Calculated volume per atom, formation energy and density for crystals that contain niobium

We have now calculated the volume per atom, formation energy and density for 16 crystals that contain niobium, using PBE+D3(BJ) in VASP, and the results are collected in the table. Unlike the other columns, the mean atomic mass comes straight from the formula rather than from the calculations.

```
crystal,structure,mean atomic mass (u),volume per atom (Å³),formation energy (eV/atom),density (g/cm³)
TaNbS2O2,Cm,61.7,15.86,-1.7216,6.457
Nb3WSeS7,P3m1,63.8,18.68,-1.0532,5.673
NbBr2Cl2,Cm,64.7,26.74,-1.2550,4.019
Nb2TeSe2S,P3m1,83.9,21.64,-0.8099,6.439
ZrNbSe4,P-3m1,83.3,22.34,-1.0506,6.195
Nb3MoTe3Se2S3,Pm,84.3,21.26,-0.7562,6.585
NbCuSe2O7,Cmcm,38.8,13.46,-1.2674,4.784
Nb2O5,P2_1/m,38.0,12.81,-2.6345,4.923
NbBi2SbF2,P-6m2,111.8,20.49,-0.7237,9.059
Ta2NbMoS8,P-6m2,67.3,18.47,-1.1119,6.046
ScNbPTe2,R3m,84.8,22.26,-0.9059,6.326
NbW3Se6S2,Pm,98.5,19.48,-0.7074,8.400
ScNbPS2,R3m,46.6,18.58,-1.2867,4.165
Nb2Se3S,P-6m2,75.8,20.59,-0.9230,6.112
NbMoSeS3,P-6m2,60.7,18.56,-0.9754,5.429
NbWMo2O8,P1,49.7,11.64,-2.0103,7.094
```

The density ranges from 4.019 g/cm³ for NbBr2Cl2 up to 9.059 g/cm³ for NbBi2SbF2. On the whole, the density follows the mean atomic mass upward, although some crystals may not fit the trend.

Nb2Se3S and NbWMo2O8 go against this. The mean atomic mass of Nb2Se3S is higher (75.8 u versus 49.7 u), but its density, 6.112 g/cm³, is lower than the 7.094 g/cm³ of NbWMo2O8. Although the atoms of Nb2Se3S are heavier than those of NbWMo2O8, Nb2Se3S is less dense. Each atom in Nb2Se3S occupies 20.59 Å³, compared with 11.64 Å³ in NbWMo2O8, and that larger volume accounts for the difference.